### Calculated minimum direct gap and ionisation energy of films that contain indium

The table lists 11 films that contain indium with their minimum direct gap and ionisation energy, all calculated with PBEsol in the unnamed plane-wave code.

| crystal | crystal structure | film | minimum direct gap (eV) | ionisation energy (eV) |
|---|---|---|---|---|
| GaInF6(11-20) | R-3 | 7.8 Å | 3.41 | 9.7 |
| In2S3(10-10) | R-3c | 5.7 Å | 1.90 | 6.5 |
| InTlS2(100) | I4/mcm | 7.7 Å | 1.32 | 6.0 |
| InAgS2(010) | Pna2_1 | 8.2 Å | 1.25 | 5.9 |
| In4AsP3(11-20) | P3m1 | 4.2 Å | 1.89 | 5.5 |
| GaInN2(010) | Cm | 5.0 Å | 0.64 | 5.4 |
| Li2ScInO4(100) | I-4m2 | 4.2 Å | 2.74 | 5.4 |
| In2PN(110) | Pmc2_1 | 16.6 Å | 0.43 | 5.2 |
| In2BAs3(100) | Imm2 | 9.8 Å | 0.83 | 4.8 |
| GaInSbAs(11-20) | R3m | 8.6 Å | 0.81 | 4.8 |
| Y2ScInN4(010) | C2/m | 5.0 Å | 0.27 | 3.4 |

Crystals with a larger minimum direct gap mostly have a higher ionisation energy as well, though not in every case. This does not hold for Li2ScInO4(100) against InTlS2(100). With 2.74 eV its minimum direct gap is larger than the 1.32 eV of InTlS2(100), but its ionisation energy is lower: 5.4 eV compared with 6.0 eV. A further case is In2BAs3(100) compared with GaInN2(010). Although In2BAs3(100) has the larger minimum direct gap of the two, at 0.83 eV against 0.64 eV, it shows the lower ionisation energy, 4.8 eV against 5.4 eV.